# Chlorine-doped crystals: calculated change in volume per atom, substitution energy and distance to the site's neighbours

For 12 chlorine-doped crystals, the table gives the change in volume per atom, substitution energy and distance to the site's neighbours. These values come from calculations with r2SCAN, carried out in VASP.

```
crystal   crystal structure                      defect  change in volume (%)  substitution energy (eV)  mean distance to neighbours (Å)
Ga7Te10                 R32  Cl-doped, cell of 34 atoms                  −0.1                    −0.052                             2.86
MgZnTe2               P-4m2  Cl-doped, cell of 32 atoms                   0.5                     0.610                             2.83
VAg3Se3S                R3m  Cl-doped, cell of 32 atoms                   2.1                    −0.148                             2.70
Mg3TeSeS               Imm2  Cl-doped, cell of 30 atoms                   1.7                     1.722                             2.69
ZrB2                 P6/mmm  Cl-doped, cell of 24 atoms                   7.2                     7.123                             2.62
PbO2                 rutile  Cl-doped, cell of 24 atoms                   5.3                     0.703                             2.61
Zr2SnC             P6_3/mmc  Cl-doped, cell of 32 atoms                   1.6                     1.682                             2.51
Zr3TiN4              P4/mmm  Cl-doped, cell of 32 atoms                   3.4                     4.543                             2.50
HfWN2                 P-6m2  Cl-doped, cell of 36 atoms                   2.3                     5.684                             2.37
WMoN2              P6_3/mmc  Cl-doped, cell of 32 atoms                   3.2                     5.102                             2.37
GeO2               P4_2/mnm  Cl-doped, cell of 24 atoms                   8.6                     5.757                             2.28
C                   diamond  Cl-doped, cell of 54 atoms                   4.0                    15.580                             1.89
```

As a rule, though not a strict one, the crystals with a higher substitution energy are those with a smaller distance to the site's neighbours. The tendency does not always hold. For Cl-doped ZrB2 the substitution energy is 7.123 eV, for Cl-doped Zr3TiN4 it is 4.543 eV. The distance to the site's neighbours of Cl-doped ZrB2 is 2.62 Å, which is larger than the 2.50 Å of Cl-doped Zr3TiN4. Likewise, when we compare Cl-doped Mg3TeSeS with Cl-doped PbO2, Cl-doped Mg3TeSeS has the higher substitution energy of the two, at 1.722 eV versus 0.703 eV, whereas its distance to the site's neighbours, 2.69 Å, is larger than that of Cl-doped PbO2, which is 2.61 Å. The highest substitution energy in the table belongs to Cl-doped C, at 15.580 eV, and the lowest to Cl-doped VAg3Se3S, at −0.148 eV.